### Crystals of space group P-4m2: density, volume per atom and density of states near the Fermi level

Here are 8 crystals of space group P-4m2. For each one the table gives the density, volume per atom and density of states near the Fermi level. These are calculated values, from r2SCAN runs in VASP 6.6.1.

| crystal | density (g/cm³) | volume per atom (Å³) | DOS within 0.2 eV of the Fermi level (states/eV per atom) |
|---|---|---|---|
| Mg2Co3Cu3C2 | 6.553 | 11.15 | 0.541 |
| In2SbN | 6.319 | 24.01 | 0.406 |
| InBSb2 | 5.903 | 25.96 | 0.073 |
| SiSn2C | 5.401 | 21.33 | 0.071 |
| Na3Zr3In2C2 | 4.975 | 19.90 | 0.520 |
| AlSbAs2 | 4.474 | 27.70 | 0.320 |
| Sr3Sc3In2C2 | 4.384 | 24.67 | 0.853 |
| Si4GeC3 | 3.703 | 12.39 | 0.159 |

Of all the crystals here, Mg2Co3Cu3C2 has the highest density: 6.553 g/cm³. At the other end sits Si4GeC3, with 3.703 g/cm³. Sorting by volume per atom does not sort by density. In this set they seem unrelated. Density is the mean atomic mass divided by the volume per atom. With mass in u and volume in Å³, multiply by 1.6605 to get g/cm³.